The workflow computed mean nearest-neighbour distance and energy above the bulk for 10 sheets that contain bismuth. It used MACE-MPA-0+D3(BJ) as the method and MACE as the program. The results are collected in the following table.

```
crystal               form  mean nearest-neighbour distance (Å)  energy above the bulk (J/m²)
BiSb3Te6          2 layers                               3.0318                         0.496
Bi2Sb4Te9     single layer                               3.0317                         0.501
GeSnBi4Te8        2 layers                               3.0255                         0.470
BiSb3Te4Se2   single layer                               2.9803                         0.439
MnBi2Te4      single layer                               2.9648                         0.540
Bi3Sb3Te5Se4  single layer                               2.9569                         0.419
Bi2Se3        single layer                               2.9048                         0.367
BiSb3Te3Se3   single layer                               2.8820                         0.450
BiSbS3            3 layers                               2.5748                         0.291
AlBiS3        single layer                               2.4228                         0.293
```

The energy above the bulk ranges from 0.291 J/m² for BiSbS3 to 0.540 J/m² for MnBi2Te4. Crystals with a higher energy above the bulk mostly have a larger mean nearest-neighbour distance as well. Compare MnBi2Te4 with BiSb3Te6. The energy above the bulk is 0.540 J/m² for MnBi2Te4 and 0.496 J/m² for BiSb3Te6, so it is higher for MnBi2Te4. The mean nearest-neighbour distance is 2.9648 Å for MnBi2Te4 and 3.0318 Å for BiSb3Te6, which is smaller for MnBi2Te4. A further exception concerns BiSb3Te3Se3 and Bi3Sb3Te5Se4. Of the two, BiSb3Te3Se3 has the higher energy above the bulk: 0.450 J/m² compared with 0.419 J/m². Yet the mean nearest-neighbour distance of BiSb3Te3Se3 is smaller than that of Bi3Sb3Te5Se4: 2.8820 Å compared with 2.9569 Å. The mean energy above the bulk is 0.474 J/m² for the 7 crystals that contain tellurium and 0.317 J/m² for all others.